Worked example: work function and density of states near the Fermi level of films that contain tin

We start with a table of 18 films that contain tin. Its columns show the work function and density of states near the Fermi level, each calculated with GPAW at the PBEsol level.

```
crystal           crystal structure                     film  work function (eV)  DOS within 0.2 eV of the Fermi level (states/eV per atom)
ScCoSn(110)                    Fmmm                    4.6 Å                3.76                                                      0.811
Mg2Sn(001)                        –   7 Å, Mg at the surface                3.88                                                      0.527
Ge4Sn3Pb(100)                     –  11 Å, Pb at the surface                3.95                                                      0.387
InSn2(110)                        –  12 Å, In at the surface                3.97                                                      0.639
NbSn2(010)                     Fddd                    4.9 Å                4.06                                                      0.697
Hf2SiSn(010)                 P2_1/m                    5.9 Å                4.09                                                      0.448
Si13Sn2C5(11-20)                  –   8 Å, Sn at the surface                4.13                                                      0.269
GaCdNiSn(10-10)                   –   7 Å, Ga at the surface                4.13                                                      0.427
Al2Sn(100)                        –   9 Å, Al at the surface                4.15                                                      0.509
Ni3Sn2Sb2(001)                 C2/m                   10.2 Å                4.47                                                      0.476
InAuPdSn(11-20)                P3m1                    6.3 Å                4.47                                                      0.513
Cu3Sn(0001)                P6_3/mmc                    4.3 Å                4.49                                                      0.510
SnSb(001)                 rock salt                    6.1 Å                4.50                                                      0.445
FeSn(10-11)                       –   8 Å, Sn at the surface                4.53                                                      0.922
Ge2SnSb3(001)                     –   9 Å, Ge at the surface                4.57                                                      0.594
HfCo2Sn(110)                      –   9 Å, Sn at the surface                4.58                                                      0.729
HgPtSn(110)            half-Heusler                   11.3 Å                4.61                                                      0.505
Ir2SnO6(001)                      –  10 Å, Sn at the surface                4.76                                                      0.491
```

Knowing the density of states near the Fermi level of a crystal in this table tells us little about its work function. The density of states near the Fermi level ranges from 0.269 states/eV per atom for Si13Sn2C5(11-20) up to 0.922 states/eV per atom for FeSn(10-11).